### Computed values of lattice parameter b, maximum atomic spin moment and lattice parameter c for crystals of space group Fddd that contain phosphorus

For 11 crystals of space group Fddd that contain phosphorus, the lattice parameter b, maximum atomic spin moment and lattice parameter c given below were calculated with PBE+U, using VASP.

```
crystal	b (Å)	max. spin moment of an atom (μB)	c (Å)
EuCu2P4	9.803	6.7	19.511
ZnNi2P2O8	11.328	1.8	15.691
Mn2CdP2O10	11.438	3.6	16.416
Cr2CdP2O10	11.504	2.5	16.086
Fe2HgP2O8	11.633	3.8	16.339
CaCr2P2O10	11.652	2.6	15.901
SrMn2P2O10	11.741	3.7	16.071
SrCr2P2O10	11.835	2.6	16.108
BaCr2P2O10	11.969	2.6	16.394
Ni2HgP2O8	12.012	1.8	15.634
CdNi2P2O8	12.049	1.8	15.479
```

The lattice parameter c ranges from 15.479 Å for CdNi2P2O8 to 19.511 Å for EuCu2P4. Where the lattice parameter c is larger, the maximum atomic spin moment is mostly larger too. BaCr2P2O10 and SrMn2P2O10 are one exception. BaCr2P2O10 has the larger lattice parameter c of the two, 16.394 Å compared with 16.071 Å, while its maximum atomic spin moment, 2.6 μB, is smaller than that of SrMn2P2O10, 3.7 μB.